Films with (110) faces: mean nearest-neighbour distance and surface energy

Below, 9 films with (110) faces are listed together with their mean nearest-neighbour distance and surface energy. All values were obtained from calculations with SevenNet-l3i5+D3(BJ) in SevenNet 0.13.0.

```
crystal        crystal structure    film  mean nearest-neighbour distance (Å)  surface energy (J/m²)
AlN(110)             zinc blende   6.2 Å                                 1.83                   2.69
ZrPtSn(110)         half-Heusler   9.1 Å                                 2.70                   1.69
GeO2(110)                 rutile  12.7 Å                                 1.86                   1.20
In2Si2O7(110)               C2/m   5.2 Å                                 1.73                   1.07
Ta2O5(110)                  Cmmm   7.4 Å                                 1.89                   0.80
InCuSe2(110)               I-42d   6.2 Å                                 2.41                   0.53
SrCl2(110)              fluorite  17.1 Å                                 2.97                   0.39
NbBiTe4(110)                Imma   5.7 Å                                 2.73                   0.35
RbBr(110)              rock salt   7.4 Å                                 3.44                   0.28
```

A general tendency is observed for the surface energy to fall as the mean nearest-neighbour distance rises. An exception is formed by ZrPtSn(110) and In2Si2O7(110): ZrPtSn(110) has the larger mean nearest-neighbour distance (2.70 Å against 1.73 Å), yet its surface energy is higher (1.69 J/m² against 1.07 J/m²). Among the crystals listed, AlN(110) has the highest surface energy, at 2.69 J/m², and RbBr(110) the lowest, at 0.28 J/m². Nearly equal mean nearest-neighbour distance (2.70 Å for ZrPtSn(110), 2.73 Å for NbBiTe4(110)) does not imply similar surface energy here, as the values of 1.69 J/m² and 0.35 J/m² show.